The values below were calculated, not measured. They cover refractive indices at 589 nm with excitons for 9 crystals that contain germanium and were obtained with HSE06+BSE in VASP. Before these calculations, the structures had been relaxed with HSE06. The mean atomic mass was derived from the formula alone.

```
crystal            refractive index at 589 nm, with excitons  mean atomic mass (u)
Sc2Ge2O7 (C2/m)                                         1.96                 31.56
CaGe2O5 (C2/c)                                          1.90                 33.17
GeO2 (I-42d)                                            1.69                 34.88
GeO2 (P4_12_12)                                         1.77                 34.88
ZnGeO3 (R-3)                                            2.01                 37.20
ZnGeO3 (R3c)                                            2.04                 37.20
ZrGeO4 (I4_1/a)                                         2.19                 37.98
HfGeO4 (I4_1/amd)                                       2.05                 52.52
GeSnS4 (I-4)                                            2.60                 53.26
```

At the top of the range in refractive index at 589 nm with excitons stood GeSnS4 with 2.60, and at the bottom GeO2 (I-42d) with 1.69. Where the refractive index at 589 nm with excitons was higher, the mean atomic mass was mostly higher too. Sc2Ge2O7 and GeO2 (I-42d) did not fit the tendency. Sc2Ge2O7 had the higher refractive index at 589 nm with excitons, 1.96 against 1.69, and still the lower mean atomic mass, 31.56 u against 34.88 u. ZnGeO3 (R3c) and HfGeO4 had nearly the same refractive index at 589 nm with excitons (2.04 and 2.05) but clearly different mean atomic mass: 37.20 u against 52.52 u.